Here are 18 crystals of space group Pm-3m. We calculated their bulk modulus and volume per atom with LDA, using CP2K 2026.2.

<table>
<tr><th>crystal</th><th>bulk modulus (GPa)</th><th>volume per atom (Å³)</th></tr>
<tr><td>P</td><td>124.3</td><td>13.999</td></tr>
<tr><td>Al4Sb3As</td><td>73.8</td><td>21.492</td></tr>
<tr><td>Cr3GaP</td><td>117.3</td><td>14.716</td></tr>
<tr><td>Cr3GaN</td><td>285.0</td><td>10.519</td></tr>
<tr><td>Ti4CN3</td><td>318.1</td><td>9.201</td></tr>
<tr><td>Cr3InN</td><td>264.3</td><td>11.332</td></tr>
<tr><td>In4Se3S</td><td>65.7</td><td>23.356</td></tr>
<tr><td>Sc3BBi</td><td>89.3</td><td>19.131</td></tr>
<tr><td>SnPb3Se4</td><td>60.6</td><td>26.640</td></tr>
<tr><td>Ca4TeSe3</td><td>52.7</td><td>26.100</td></tr>
<tr><td>Sc3SnB</td><td>93.3</td><td>18.844</td></tr>
<tr><td>Cr3AlN</td><td>279.3</td><td>10.533</td></tr>
<tr><td>Al4As3P</td><td>94.3</td><td>17.218</td></tr>
<tr><td>Pb4TeS3</td><td>61.0</td><td>26.506</td></tr>
<tr><td>Bi</td><td>55.0</td><td>32.788</td></tr>
<tr><td>LaB6</td><td>185.3</td><td>9.863</td></tr>
<tr><td>SnPb3S4</td><td>66.4</td><td>24.096</td></tr>
<tr><td>Hg3NF3</td><td>113.5</td><td>15.208</td></tr>
</table>

For the volume per atom, the two ends are Bi at 32.788 Å³ and Ti4CN3 at 9.201 Å³. Put the bulk modulus next to the volume per atom. Mostly, when one goes up, the other goes down. The trend isn't perfect. Compare SnPb3Se4 with Ca4TeSe3. Bulk modulus: 60.6 GPa and 52.7 GPa. Volume per atom: 26.640 Å³ and 26.100 Å³. So SnPb3Se4 has the higher bulk modulus, but its volume per atom is larger. In the series Cr3AlN 10.533 Å³, Cr3GaN 10.519 Å³, Cr3InN 11.332 Å³, only one element changes, going down the group. The volume per atom doesn't follow a simple trend here.